# Calculated minimum direct gap, electron affinity and ionisation energy of films that contain fluorine

Using HSE06@PBE in GPAW, I worked out the minimum direct gap, electron affinity and ionisation energy for 9 films that contain fluorine, and these calculated values make up the table below. Before these calculations, the structures were relaxed using a different method, PBEsol.

| crystal | crystal structure | film | minimum direct gap (eV) | electron affinity (eV) | ionisation energy (eV) |
|---|---|---|---|---|---|
| ZnF2(110) | rutile | 13.3 Å | 5.533 | 4.7 | 10.251 |
| CsBiF6(11-20) | – | 8 Å, F at the surface | 5.584 | 6.0 | 11.551 |
| KSbF6(001) | Fm-3m | 4.5 Å | 7.956 | 3.3 | 11.268 |
| CsHF2(100) | I4/mcm | 12.2 Å | 8.423 | 0.9 | 9.320 |
| Na4H3F(110) | P4/mmm | 7.1 Å | 4.360 | 0.7 | 5.023 |
| KF(110) | rock salt | 20.6 Å | 6.681 | 0.7 | 7.426 |
| KYF4(11-20) | R-3m | 4.0 Å | 8.614 | 1.0 | 9.623 |
| SrF2(110) | – | 8 Å, Sr at the surface | 7.566 | 0.8 | 8.389 |
| KBrF6(11-20) | R-3 | 11.3 Å | 5.073 | 4.4 | 9.397 |

In most cases a larger electron affinity goes with a higher ionisation energy. One exception concerns ZnF2(110) and KSbF6(001). The electron affinity is larger for ZnF2(110) (4.7 eV) than for KSbF6(001) (3.3 eV), while the ionisation energy of ZnF2(110), at 10.251 eV, is lower than that of KSbF6(001), at 11.268 eV.